**Density of states near the Fermi level and substitution energy of silicon-doped crystals**

For 6 silicon-doped crystals, the density of states near the Fermi level and substitution energy given below were calculated with LDA using GPAW.

| crystal | crystal structure | defect | DOS within 0.4 eV of the Fermi level (states/eV per atom) | substitution energy (eV) |
|---|---|---|---|---|
| Mg2SnPCl3 | P4/mmm | Si-doped, cell of 28 atoms | 0.100 | 0.9 |
| In2SbP | P3m1 | Si-doped, +0.5% biaxial strain in the (0001) plane, cell of 36 atoms | 0.114 | 0.8 |
| BaAl4 | I4/mmm | Si-doped, +1.5% biaxial strain in the (001) plane, cell of 25 atoms | 0.316 | -0.1 |
| Al5Cu2 | P-1 | Si-doped, cell of 35 atoms | 0.328 | 0.5 |
| InIrBi | half-Heusler | Si-doped, cell of 24 atoms | 0.481 | -0.2 |
| YTi2Ga4 | I4/mmm | Si-doped, cell of 28 atoms | 0.746 | -0.2 |

Of the crystals listed, Si-doped YTi2Ga4 has the highest density of states near the Fermi level (0.746 states/eV per atom) and Si-doped Mg2SnPCl3 the lowest density of states near the Fermi level (0.100 states/eV per atom). The substitution energy broadly runs against the density of states near the Fermi level: crystals whose density of states near the Fermi level is higher mostly have a lower substitution energy. The tendency does not hold for Si-doped Al5Cu2 and Si-doped BaAl4: the density of states near the Fermi level of Si-doped Al5Cu2 is higher (0.328 states/eV per atom against 0.316 states/eV per atom), while its substitution energy is higher (0.5 eV against -0.1 eV). Each defect is neutral, and its energy assumes that atoms are exchanged with the pure elements.